Table of density, mean nearest-neighbour distance and density of states near the Fermi level for crystals of three elements

The table lists the density, mean nearest-neighbour distance and density of states near the Fermi level of 12 crystals of three elements, calculated with PBE+D3(BJ) in GPAW 26.7.0.

| crystal | structure | density (g/cm³) | mean nearest-neighbour distance (Å) | DOS within 0.2 eV of the Fermi level (states/eV per atom) |
|---|---|---|---|---|
| NbInS4 | P-6m2 | 4.6 | 2.5442 | 0.973 |
| VPBr | P6_3mc | 4.9 | 2.4181 | 0.845 |
| MoPI | P-6m2 | 7.1 | 2.6108 | 0.711 |
| TaPC2 | P6_3mc | 8.4 | 1.8626 | 0.702 |
| TiTaSe4 | P-6m2 | 7.1 | 2.5777 | 0.581 |
| NiTeSe | P3m1 | 7.6 | 2.4670 | 0.478 |
| ZrSnTe4 | P-3m1 | 6.7 | 2.9158 | 0.355 |
| Ti3Se5S | P3m1 | 5.3 | 2.5111 | 0.303 |
| Nb2CS2 | P-3m1 | 5.7 | 2.3245 | 0.273 |
| Zr3Te2Se4 | P-3m1 | 6.1 | 2.7482 | 0.241 |
| TaSbS4 | Cm | 5.6 | 2.4823 | 0.220 |
| Ga2SbP | P3m1 | 4.9 | 2.4533 | 0.044 |

ZrSnTe4 has the largest mean nearest-neighbour distance in the table (2.9158 Å). The smallest belongs to TaPC2 (1.8626 Å). Sorting the table by mean nearest-neighbour distance leaves the density without a clear pattern. With almost equal mean nearest-neighbour distance, 2.5442 Å for NbInS4 and 2.5777 Å for TiTaSe4, the two differ clearly in density: 4.6 g/cm³ against 7.1 g/cm³.